Here we collect the volume per atom and density of 12 crystals that contain tin. The values come from calculations with revPBE, run in VASP. The mean atomic mass is not a calculated result. It follows from the formula.

```
crystal                    volume per atom (Å³)  mean atomic mass (u)  density (g/cm³)
SnO2 (rutile)                              12.8                  50.2            6.502
SnS (Cmmm)                                 24.4                  75.4            5.132
Sr3SnO (Pm-3m)                             28.6                  79.5            4.613
SnAs (rock salt)                           24.9                  96.8            6.446
SnSe (Pnma)                                30.1                  98.8            5.462
SnSe (rock salt)                           28.5                  98.8            5.767
CdCu2SnTe4 (I-42m)                         32.1                 108.6            5.611
Sn3Se (ReO3 type)                          46.6                 108.8            3.874
SnTe (rock salt)                           33.7                 123.2            6.074
SnTe (CsCl type)                           29.7                 123.2            6.890
CsSnI3 (R3m)                               59.5                 126.5            3.529
CsSnI3 (cubic perovskite)                  52.1                 126.5            4.028
```

- Of all crystals here, CsSnI3 (R3m) has the largest volume per atom, with 59.5 Å³. At the other end is SnO2, with 12.8 Å³.
- The volume per atom tends to follow the mean atomic mass. When the mean atomic mass is higher, the volume per atom is mostly larger.
- SnTe (CsCl type) and CdCu2SnTe4 break the pattern. The mean atomic mass is 123.2 u for SnTe (CsCl type) and 108.6 u for CdCu2SnTe4. The volume per atom is 29.7 Å³ for SnTe (CsCl type) and 32.1 Å³ for CdCu2SnTe4, so that of SnTe (CsCl type) is smaller.